Calculated with PBEsol in VASP 6.6.1, the change in volume per atom and distance to the site's neighbours of 10 gallium-doped crystals that contain aluminium are summarized in the following table.

```
crystal   crystal structure                      defect  change in volume (%)  mean distance to neighbours (Å)
Al3Rh            Cu3Au type  Ga-doped, cell of 32 atoms                  0.02                           2.7236
MgAl3                  Cmmm  Ga-doped, cell of 32 atoms                 −0.87                           2.8838
AlN                P6_3/mmc  Ga-doped, cell of 32 atoms                  0.86                           2.0183
KAlGeO4                P31c  Ga-doped, cell of 42 atoms                  0.85                           1.8311
ScZnAlO4                R3m  Ga-doped, cell of 28 atoms                  0.91                           1.9041
HfAl3                I4/mmm  Ga-doped, cell of 32 atoms                 −0.09                           2.8781
Al4SbP3                  Cm  Ga-doped, cell of 32 atoms                 −0.11                           2.4256
Ba5Al5Pb              P-6m2  Ga-doped, cell of 33 atoms                 −0.43                           2.6816
ScAlO3                 Pnma  Ga-doped, cell of 40 atoms                 −0.42                           2.2912
Al2Ni                I4/mmm  Ga-doped, cell of 27 atoms                  0.07                           2.6219
```

There is a clear tendency for the change in volume per atom to be smaller in crystals whose distance to the site's neighbours is larger. For Ga-doped Al3Rh and Ga-doped ScAlO3, the trend does not hold: the distance to the site's neighbours is 2.7236 Å for Ga-doped Al3Rh and 2.2912 Å for Ga-doped ScAlO3, whereas the change in volume per atom is 0.02 % and −0.42 %, respectively, so the change in volume per atom of Ga-doped Al3Rh is larger. Likewise, Ga-doped HfAl3 shows a larger distance to the site's neighbours than Ga-doped Ba5Al5Pb (2.8781 Å and 2.6816 Å, respectively) but a change in volume per atom that is larger (−0.09 % against −0.43 %). For the 3 entries that contain oxygen, the mean change in volume per atom is 0.45 %, against −0.08 % for the others. Ga-doped ScZnAlO4 shows the largest change in volume per atom in the set, 0.91 %, and Ga-doped MgAl3 the smallest, −0.87 %.